### Calculated shear modulus and Poisson's ratio of crystals that contain tantalum

This table gives the shear modulus and Poisson's ratio of 11 crystals that contain tantalum, as obtained from PET-OMAD-S calculations carried out in UPET 0.3.1.

| crystal | structure | shear modulus (GPa) | Poisson's ratio |
|---|---|---|---|
| ZrTa3Nb4N8 | P3m1 | 166.12 | 0.2606 |
| Ta3Mo3C5N | P2 | 185.86 | 0.2472 |
| TiTaW2 | P4/mmm | 42.63 | 0.4030 |
| TaNb3P4 | Pmm2 | 97.21 | 0.2741 |
| Ta6AlSnC4 | P-6m2 | 91.69 | 0.3060 |
| ZrTa | Cmmm | 17.81 | 0.4319 |
| Ta2AlCu | Pmmm | 57.60 | 0.3452 |
| HfTaC2 | R3m | 60.26 | 0.3563 |
| TaSi2 | P6_222 | 127.19 | 0.2130 |
| TaWMo3 | Cm | 91.03 | 0.3384 |
| TaNi2 | I4/mmm | 71.48 | 0.3496 |

In most cases, a higher shear modulus goes together with a lower Poisson's ratio. The trend does not hold for ZrTa3Nb4N8 and TaSi2. Although ZrTa3Nb4N8 has the higher shear modulus of the two (166.12 GPa against 127.19 GPa), its Poisson's ratio is higher than that of TaSi2 (0.2606 against 0.2130). Of all entries, Ta3Mo3C5N shows the highest shear modulus, at 185.86 GPa, while ZrTa shows the lowest shear modulus, at 17.81 GPa. It should be kept in mind that such calculations cannot tell whether every one of these crystals can actually be made. Some are known only on paper.